The table below lists the Young's modulus and minimum optical phonon frequency of 15 crystals that contain aluminium, which I calculated with GFN1-xTB in tblite.

```json
[
  {"crystal": "Al8SbP7", "structure": "Cm", "Young's modulus (GPa)": 90.0, "min. optical phonon at Γ (cm⁻¹)": 29.4},
  {"crystal": "Al6GaP7", "structure": "R3m", "Young's modulus (GPa)": 96.1, "min. optical phonon at Γ (cm⁻¹)": 47.1},
  {"crystal": "AlB5As2P4", "structure": "Cm", "Young's modulus (GPa)": 226.5, "min. optical phonon at Γ (cm⁻¹)": 132.0},
  {"crystal": "Al3In3AsP5", "structure": "Pmm2", "Young's modulus (GPa)": 70.7, "min. optical phonon at Γ (cm⁻¹)": 36.0},
  {"crystal": "Al5Ga2As7", "structure": "C2", "Young's modulus (GPa)": 74.3, "min. optical phonon at Γ (cm⁻¹)": 65.8},
  {"crystal": "Al3In2P5", "structure": "Imm2", "Young's modulus (GPa)": 83.6, "min. optical phonon at Γ (cm⁻¹)": 57.0},
  {"crystal": "Al2Ga2SbP3", "structure": "Pm", "Young's modulus (GPa)": 87.6, "min. optical phonon at Γ (cm⁻¹)": 48.2},
  {"crystal": "AlPd7", "structure": "Fm-3m", "Young's modulus (GPa)": 60.0, "min. optical phonon at Γ (cm⁻¹)": 66.0},
  {"crystal": "Al8As5P3", "structure": "Amm2", "Young's modulus (GPa)": 82.8, "min. optical phonon at Γ (cm⁻¹)": 56.2},
  {"crystal": "Al3As2P", "structure": "Cmc2_1", "Young's modulus (GPa)": 82.3, "min. optical phonon at Γ (cm⁻¹)": 55.9},
  {"crystal": "Al5As3P2", "structure": "Cm", "Young's modulus (GPa)": 83.8, "min. optical phonon at Γ (cm⁻¹)": 62.3},
  {"crystal": "AlP", "structure": "wurtzite", "Young's modulus (GPa)": 93.2, "min. optical phonon at Γ (cm⁻¹)": 94.2},
  {"crystal": "Al3Ga3P5N", "structure": "Pmm2", "Young's modulus (GPa)": 95.7, "min. optical phonon at Γ (cm⁻¹)": 62.9},
  {"crystal": "Al3AsP2", "structure": "Cc", "Young's modulus (GPa)": 90.7, "min. optical phonon at Γ (cm⁻¹)": 72.5},
  {"crystal": "Al2Ga4As3P3", "structure": "Pm", "Young's modulus (GPa)": 82.9, "min. optical phonon at Γ (cm⁻¹)": 49.8}
]
```

If there is a connection between Young's modulus and minimum optical phonon frequency in these crystals, the table does not show it clearly. I would single out Al8SbP7 and Al3AsP2: close in Young's modulus (90.0 GPa, 90.7 GPa), clearly apart in minimum optical phonon frequency (29.4 cm⁻¹, 72.5 cm⁻¹). If we sort the table by Young's modulus, AlPd7 comes at one end with 60.0 GPa and AlB5As2P4 at the other with 226.5 GPa.